## The mean nearest-neighbour distance, density and formation energy of crystals that contain nitrogen from calculation

Here we turn to 11 crystals that contain nitrogen. Their mean nearest-neighbour distance, density and formation energy, as listed in the table, come from calculations with LDA performed in VASP 6.6.1. Only the mean atomic mass is independent of the calculations. It is obtained from the formula of each crystal.

| crystal | structure | mean atomic mass (u) | mean nearest-neighbour distance (Å) | density (g/cm³) | formation energy (eV/atom) |
|---|---|---|---|---|---|
| ZrHf3N4 | Pm-3m | 85.34 | 2.24 | 12.604 | −2.2086 |
| YSc6AlN8 | Pm | 31.11 | 2.17 | 4.680 | −2.1173 |
| Hf3N2 | R-3m | 112.70 | 2.23 | 14.092 | −1.8246 |
| Hf2NbCN2 | P-3m1 | 81.65 | 2.23 | 12.169 | −1.5907 |
| Zr3Si3N8 | R3 | 33.57 | 1.80 | 4.869 | −1.4462 |
| Sc3Al3Ga5BN12 | P31m | 30.97 | 1.86 | 4.660 | −1.2485 |
| TaMoN | P4/nmm | 96.97 | 2.16 | 13.438 | −1.0529 |
| ScAlGa2In2N6 | P1 | 43.76 | 1.95 | 5.768 | −0.9227 |
| MgZn3C4N8 | R-3m | 23.78 | 1.45 | 3.872 | −0.3554 |
| GaB2SbN2 | P3m1 | 40.19 | 1.67 | 5.821 | −0.0087 |
| CdHgC2N4 | R-3m | 49.13 | 1.51 | 6.253 | 0.1463 |

The highest density in the table, 14.092 g/cm³, belongs to Hf3N2, whereas MgZn3C4N8 has the lowest, 3.872 g/cm³. A higher mean atomic mass generally goes along with a higher density in this table. The tendency is not without exceptions. Thus ScAlGa2In2N6 has a higher mean atomic mass than GaB2SbN2 (43.76 u against 40.19 u), yet its density is lower: 5.768 g/cm³ compared with 5.821 g/cm³. The 3 crystals that contain hafnium have a mean density of 12.955 g/cm³, compared with 6.170 g/cm³ for the rest.